## Calculated band gap and lattice parameter a of crystals of space group P4/mmm that contain chlorine

For 15 crystals of space group P4/mmm that contain chlorine, the band gap and lattice parameter a were calculated with LDA using VASP 6.6.1, and the values are given below. Unlike the other columns, the mean atomic mass follows directly from the formula.

\begin{tabular}{lrrr}
\hline
crystal & mean atomic mass (u) & band gap (eV) & a (Å) \\
\hline
TiCl2O & 33.69 & 1.103 & 4.752 \\
Mg2SnPCl3 & 43.52 & 0.000 & 5.342 \\
Na2AlAuCl6 & 48.26 & 0.000 & 4.869 \\
Na2AlTlCl6 & 49.00 & 0.000 & 5.319 \\
K2LiBiCl6 & 50.68 & 1.352 & 5.204 \\
WClO2 & 62.82 & 0.000 & 3.776 \\
KLiPb2Cl6 & 67.31 & 1.386 & 5.502 \\
Cs2LiBiCl6 & 69.44 & 1.245 & 5.260 \\
RbLiPb2Cl6 & 71.95 & 1.453 & 5.503 \\
RbNaPb2Cl6 & 73.56 & 1.442 & 5.505 \\
RbKPb2Cl6 & 75.17 & 1.514 & 5.507 \\
CsLiPb2Cl6 & 76.70 & 1.557 & 5.506 \\
RbCuPb2Cl6 & 77.61 & 0.982 & 5.242 \\
CsPbBrCl2 & 98.18 & 1.223 & 5.528 \\
CsPbBr2Cl & 107.07 & 1.188 & 5.799 \\
\hline
\end{tabular}

Where the lattice parameter a is larger, the mean atomic mass is mostly higher too. An exception is found in Mg2SnPCl3 and WClO2: the lattice parameter a of Mg2SnPCl3 is larger (5.342 Å against 3.776 Å), yet its mean atomic mass is lower (43.52 u against 62.82 u). KLiPb2Cl6 and RbCuPb2Cl6 also depart from the tendency. Although a larger lattice parameter a is obtained for KLiPb2Cl6 (5.502 Å, compared with 5.242 Å for RbCuPb2Cl6), its mean atomic mass of 67.31 u is lower than the 77.61 u found for RbCuPb2Cl6. The lattice parameter a is nearly the same for KLiPb2Cl6 (5.502 Å) and CsPbBrCl2 (5.528 Å), but the mean atomic mass differs clearly: 67.31 u against 98.18 u. The band gaps given by LDA are usually smaller than measured values. Some of these crystals exist only on paper, and calculations of this kind do not show whether all of them can be made.